Calculated formation energy and mean nearest-neighbour distance of crystals that contain molybdenum

Below are 10 crystals that contain molybdenum. Their formation energy and mean nearest-neighbour distance were calculated using r2SCAN as implemented in VASP 6.6.1.

| crystal | structure | formation energy (eV/atom) | mean nearest-neighbour distance (Å) |
|---|---|---|---|
| Ba2WMoO8 | I-4 | −2.841 | 1.945 |
| InMoO4 | Cmmm | −2.000 | 1.980 |
| Ta5MoN6 | Pmm2 | −1.198 | 2.214 |
| ZrNb2MoN4 | P3m1 | −1.076 | 2.217 |
| TaWMo2As2P2 | Pmm2 | −0.470 | 2.500 |
| AlMo3 | Pm-3n | −0.262 | 2.548 |
| TaWMo2C4 | P3m1 | −0.232 | 2.199 |
| Mo2AsN | Pmm2 | −0.132 | 2.327 |
| AlMo3 | Immm | −0.112 | 2.657 |
| HfNbW2Mo2 | Imm2 | −0.059 | 2.800 |

At the top end, HfNbW2Mo2 reaches a formation energy of −0.059 eV/atom, and at the bottom end Ba2WMoO8 has −2.841 eV/atom. The formation energy generally follows the mean nearest-neighbour distance: where one is larger, the other is usually higher. Not every pair fits. ZrNb2MoN4 has a mean nearest-neighbour distance of 2.217 Å and TaWMo2C4 one of 2.199 Å, yet the formation energy of ZrNb2MoN4 (−1.076 eV/atom) is lower than that of TaWMo2C4 (−0.232 eV/atom).

These calculations say nothing about whether every crystal here can be made, and some are known only on paper.